**Worked example: band gap and formation energy of crystals of space group P4/mmm that contain bromine**

Below you will find 10 crystals of space group P4/mmm that contain bromine, together with their band gap and formation energy. These numbers were calculated using VASP and PBE. Only the mean atomic mass column was not calculated in this way: it is taken from the formula.

\begin{tabular}{lrrr}
\hline
crystal & band gap (eV) & mean atomic mass (u) & formation energy (eV/atom) \\
\hline
Pb2SbBr & 0.00 & 154.02 & -0.28 \\
Rb2IBr & 3.26 & 94.44 & -1.67 \\
NaSnIBr2 & 0.22 & 85.68 & -0.93 \\
Cs2AlCuBr6 & 0.00 & 83.58 & -1.24 \\
Rb2Pb2H5Br & 0.00 & 67.03 & -0.16 \\
SrLi4Te2Br2 & 2.30 & 58.93 & -1.31 \\
SrLi4Se2Br2 & 2.70 & 48.13 & -1.49 \\
MgVPBr & 0.00 & 46.53 & -0.32 \\
K5Br2N & 0.00 & 46.16 & -0.60 \\
SrLi4S2Br2 & 2.66 & 37.70 & -1.55 \\
\hline
\end{tabular}

- There is a tendency here: the higher the formation energy, the smaller the band gap. It does not hold for every pair.
- Compared with Cs2AlCuBr6, NaSnIBr2 has the higher formation energy (−0.93 eV/atom against −1.24 eV/atom), yet its band gap of 0.22 eV is larger than the 0.00 eV of Cs2AlCuBr6.
- Splitting the table in two is useful here: the 3 crystals that contain strontium average 2.55 eV in band gap, and the others average 0.50 eV.
- Only one element differs along the series SrLi4S2Br2 2.66 eV, SrLi4Se2Br2 2.70 eV, SrLi4Te2Br2 2.30 eV, each time taking the next element down the same group, but the band gap follows no single direction.